Here are 8 crystals that contain indium with their mean nearest-neighbour distance and density. The values come from PET-OMAD-S calculations run in UPET. Mean atomic mass is just worked out from the formula, so it isn't a computed result like the other columns.

```
crystal        structure  mean nearest-neighbour distance (Å)  density (g/cm³)  mean atomic mass (u)
InNiBi      half-Heusler                                2.746             10.0                 127.5
NbIn           CsCl type                                2.919              9.0                 103.9
AlInCu2Te4           I-4                                2.599              5.7                  97.4
InCu                R-3m                                2.741              8.6                  89.2
Ga2InBi3N6          P3m1                                2.123              8.3                  80.4
Zn3GaInO6            R3m                                1.972              6.1                  43.3
InF3                Pnma                                2.108              6.2                  43.0
ScAlInN3           P-3m1                                2.174              5.9                  38.1
```

At the top end for mean nearest-neighbour distance is NbIn with 2.919 Å. At the bottom is Zn3GaInO6 with 1.972 Å. Going up in mean nearest-neighbour distance, the mean atomic mass mostly goes up as well: a larger mean nearest-neighbour distance tends to come with a higher mean atomic mass. ScAlInN3 and Zn3GaInO6 go against it. The mean nearest-neighbour distance of ScAlInN3 is larger than that of Zn3GaInO6 (2.174 Å and 1.972 Å), but the mean atomic mass of ScAlInN3 is lower: 38.1 u compared with 43.3 u. Compare InNiBi (mean nearest-neighbour distance 2.746 Å, mean atomic mass 127.5 u) with InCu (mean nearest-neighbour distance 2.741 Å, mean atomic mass 89.2 u): close in the first, clearly apart in the second.